### Crystals of two elements: volume per atom and formation energy

For 14 crystals of two elements, the volume per atom and formation energy were calculated with r2SCAN in VASP 6.6.1, and the results are collected in the table.

| crystal | volume per atom (Å³) | formation energy (eV/atom) |
|---|---|---|
| Ba2Sb (I4/mmm) | 43.6 | −1.0857 |
| Sb3Te4 (P6_3/m) | 34.7 | 0.0593 |
| PtPb2 (P31m) | 26.1 | −0.2194 |
| La3Co2 (R-3) | 25.0 | 0.0621 |
| W3Sb7 (Im-3m) | 22.3 | 0.2045 |
| Mg7Zn (P-6m2) | 21.0 | 0.0061 |
| TaMo3 (P4/mmm) | 16.2 | −0.1244 |
| Cu3Pb (R-3m) | 15.5 | 0.1479 |
| PdPt3 (Cu3Au type) | 15.2 | −0.0312 |
| Pt2Si (P-62m) | 14.6 | −0.6447 |
| TiIr3 (Cu3Au type) | 14.3 | −0.7923 |
| AuO2 (rutile) | 11.9 | 0.0720 |
| Co7Pt (Fm-3m) | 11.6 | −0.0373 |
| ThC12 (Fm-3m) | 7.5 | 1.8951 |

The largest volume per atom in the table belongs to Ba2Sb (43.6 Å³), the smallest to ThC12 (7.5 Å³). No consistent pattern links the formation energy to the volume per atom in these data. The 3 crystals that contain antimony have a mean volume per atom of 33.5 Å³, compared with 16.3 Å³ for the others.